Calculated elastic constant C33 and Young's modulus of crystals of space group P6_3mc that contain sulfur

The data set covers 10 crystals of space group P6_3mc that contain sulfur. Their elastic constant C33 and Young's modulus are computed values, from PBEsol calculations run in VASP.

\begin{tabular}{lrr}
\hline
crystal & C33 (GPa) & Young's modulus (GPa) \\
\hline
LiCSN & 66.6 & 14 \\
Hg2SeS & 88.2 & 40 \\
HgS & 92.5 & 43 \\
MgHgS2 & 92.6 & 45 \\
CdHgS2 & 94.5 & 45 \\
CdS & 96.8 & 48 \\
Zn2CdS3 & 136.2 & 70 \\
BeHgS2 & 181.7 & 76 \\
ZnS & 144.6 & 90 \\
Sc2SeSO & 166.7 & 119 \\
\hline
\end{tabular}

The values of elastic constant C33 span from 66.6 GPa (LiCSN) up to 181.7 GPa (BeHgS2). Crystals with a higher Young's modulus generally also have a higher elastic constant C33, although the pattern is not without exceptions.

The trend does not hold for ZnS and BeHgS2. Although ZnS has the higher Young's modulus of the two (90 GPa versus 76 GPa), its elastic constant C33 of 144.6 GPa is lower than that of BeHgS2 (181.7 GPa). The entries ZnS 144.6 GPa, CdS 96.8 GPa, HgS 92.5 GPa differ in a single element, taken from successive rows of one group. Going down the group, the elastic constant C33 decreases each time.